**Formation energy, density of states near the Fermi level and mean nearest-neighbour distance for a set of crystals that contain tellurium**

I calculated formation energy, density of states near the Fermi level and mean nearest-neighbour distance for 12 crystals that contain tellurium with rev-vdW-DF2, using Quantum ESPRESSO. The results are collected in the table below.

```
crystal      structure  formation energy (eV/atom)  DOS within 0.2 eV of the Fermi level (states/eV per atom)  mean nearest-neighbour distance (Å)
HfTeSe           P-3m1                     −1.0813                                                       0.21                                 2.74
ZrTiTe4          P-3m1                     −0.8034                                                       0.40                                 2.84
HfMoTe2S2         P3m1                     −0.7841                                                       0.41                                 2.60
NbMo2Te4Se2       P3m1                     −0.4568                                                       0.55                                 2.69
PtTe2        CdI2 type                     −0.3384                                                       0.43                                 2.73
GaTe         rock salt                     −0.2386                                                       0.42                                 2.94
GaGe2BiTe5        P3m1                     −0.1411                                                       0.41                                 2.94
Al2GeTe4          R-3m                     −0.0914                                                       0.49                                 2.77
NbGe2AsTe5        P3m1                     −0.0792                                                       0.51                                 2.82
PdMoTe4          P-3m1                     −0.0785                                                       0.64                                 2.74
ReWTe3Se          P3m1                      0.0524                                                       0.57                                 2.67
PdReTe4          P-3m1                      0.0774                                                       0.92                                 2.71
```

Crystals with a higher density of states near the Fermi level mostly have a higher formation energy as well. NbMo2Te4Se2 and GaGe2BiTe5 are an exception. NbMo2Te4Se2 has the higher density of states near the Fermi level (0.55 states/eV per atom against 0.41 states/eV per atom). Yet its formation energy is lower, at −0.4568 eV/atom against −0.1411 eV/atom.